The following table contains 8 crystals of space group P4/mmm that contain phosphorus. For each, the formation energy, elastic constant C44, elastic constant C12 and maximum zone-centre phonon frequency without LO shift were computed with PET-OMAD-S in UPET.

```
crystal,formation energy (eV/atom),C44 (GPa),C12 (GPa),"max. phonon at Γ, no LO shift (cm⁻¹)"
Ca6BiPCl6,-1.9317,17.46,11.55,323
Ca6SbPCl6,-1.9783,18.26,11.65,317
Ca6AsPCl6,-2.0581,21.24,14.07,290
LiCu4As2P,-0.0128,5.60,33.79,546
YPbPS,-1.0747,19.96,76.26,210
Sc5GaP6,-1.2569,23.91,91.07,324
Ag6AsP,0.1240,32.31,93.49,163
Cu6AsP,0.0202,35.65,106.95,228
```

A higher elastic constant C12 mostly goes together with a higher formation energy in this table. The tendency does not hold for Ca6AsPCl6 and Ca6BiPCl6: with 14.07 GPa the elastic constant C12 of Ca6AsPCl6 is higher than the 11.55 GPa of Ca6BiPCl6, while the formation energy of Ca6AsPCl6, −2.0581 eV/atom, is lower than that of Ca6BiPCl6, −1.9317 eV/atom. No crystal in the table exceeds the formation energy of Ag6AsP, which is 0.1240 eV/atom, and none falls below that of Ca6AsPCl6, which is −2.0581 eV/atom. Averaged over the 3 crystals that contain calcium, the formation energy is −1.9894 eV/atom. For the others, the average is −0.4400 eV/atom.